## Crystals of the WC type that contain carbon: density, Fermi velocity and lattice parameter a

Here are calculated density, Fermi velocity and lattice parameter a for 6 crystals of the WC type that contain carbon. The calculations were done with PBEsol in VASP. The mean atomic mass needs no calculation and follows directly from each formula.

| crystal | density (g/cm³) | mean Fermi velocity (×10⁵ m/s) | mean atomic mass (u) | a (Å) |
|---|---|---|---|---|
| GeC | 6.41 | 10.13 | 42 | 3.0346 |
| CrC | 6.60 | 3.78 | 32 | 2.6724 |
| SiC | 3.71 | 10.85 | 20 | 2.8470 |
| NbC | 7.69 | 3.74 | 52 | 3.0262 |
| VC | 5.78 | 2.57 | 31 | 2.8061 |
| SnC | 7.61 | 8.06 | 65 | 3.3027 |

Lattice parameter a ranges from 2.6724 Å for CrC up to 3.3027 Å for SnC. I see a general tendency for a larger lattice parameter a to go with a higher mean atomic mass. One exception is SiC: its lattice parameter a is larger than that of CrC (2.8470 Å against 2.6724 Å), yet its mean atomic mass is lower (20 u against 32 u). In the series SiC 2.8470 Å, GeC 3.0346 Å, SnC 3.3027 Å, only one element changes, moving down its group, and the lattice parameter a goes up every time.